We calculated the mean nearest-neighbour distance and density of 6 crystals that contain tantalum with PBEsol+D3(BJ)-ATM. The runs were done in the unnamed code. The table shows the results. The calculations do not give the mean atomic mass. The formula does.

<table>
<tr><th>crystal</th><th>structure</th><th>mean nearest-neighbour distance (Å)</th><th>density (g/cm³)</th><th>mean atomic mass (u)</th></tr>
<tr><td>TaSe2</td><td>P6_3/mmc</td><td>2.570</td><td>9.231</td><td>113.0</td></tr>
<tr><td>TaS2</td><td>fluorite</td><td>2.562</td><td>7.858</td><td>81.7</td></tr>
<tr><td>TaS2</td><td>P6_3/mmc</td><td>2.447</td><td>7.536</td><td>81.7</td></tr>
<tr><td>TaS2</td><td>Pa-3</td><td>2.446</td><td>7.675</td><td>81.7</td></tr>
<tr><td>TaMo3S8</td><td>P-6m2</td><td>2.398</td><td>5.960</td><td>60.4</td></tr>
<tr><td>TaS2</td><td>rutile</td><td>2.395</td><td>7.053</td><td>81.7</td></tr>
</table>

The largest value of the mean nearest-neighbour distance is 2.570 Å, for TaSe2. The smallest is 2.395 Å, for TaS2 (rutile). Crystals with a higher density mostly have a larger mean nearest-neighbour distance. One exception is TaS2 (Pa-3). It has a higher density than TaS2 (P6_3/mmc) (7.675 g/cm³ against 7.536 g/cm³), but a smaller mean nearest-neighbour distance (2.446 Å against 2.447 Å).